The table below collects the mean nearest-neighbour distance and formation energy for 9 crystals that contain yttrium, computed with PET-OMAD-S in UPET. Mean atomic mass is different: there is no calculation behind it, just the chemical formula.

<table>
<tr><th>crystal</th><th>structure</th><th>mean nearest-neighbour distance (Å)</th><th>formation energy (eV/atom)</th><th>mean atomic mass (u)</th></tr>
<tr><td>Cs6Y2ScAs3Se3</td><td>P-62m</td><td>3.0681</td><td>-0.665</td><td>98.79</td></tr>
<tr><td>YPd2Pb</td><td>Heusler</td><td>2.9358</td><td>-0.706</td><td>127.24</td></tr>
<tr><td>YAgTe2</td><td>P-42_1m</td><td>2.8892</td><td>-0.908</td><td>112.99</td></tr>
<tr><td>YAl6Cu6</td><td>Immm</td><td>2.5697</td><td>-0.373</td><td>48.62</td></tr>
<tr><td>YMg2AsC</td><td>P4mm</td><td>2.3644</td><td>-0.485</td><td>44.89</td></tr>
<tr><td>YIn5N6</td><td>P2/m</td><td>2.3134</td><td>-0.191</td><td>62.25</td></tr>
<tr><td>YScN2</td><td>I4_1/amd</td><td>2.2693</td><td>-1.928</td><td>40.47</td></tr>
<tr><td>YSc2In3N6</td><td>I4mm</td><td>2.2592</td><td>-0.886</td><td>50.61</td></tr>
<tr><td>YVB4</td><td>Pmmm</td><td>1.9695</td><td>-0.630</td><td>30.51</td></tr>
</table>

Knowing the formation energy of one of these crystals wouldn't let us guess its mean atomic mass with any confidence. Averaging the formation energy over the 3 crystals that contain scandium gives -1.160 eV/atom. Over the others it gives -0.549 eV/atom. Nothing in the table has a formation energy above that of YIn5N6, -0.191 eV/atom, or below that of YScN2, -1.928 eV/atom.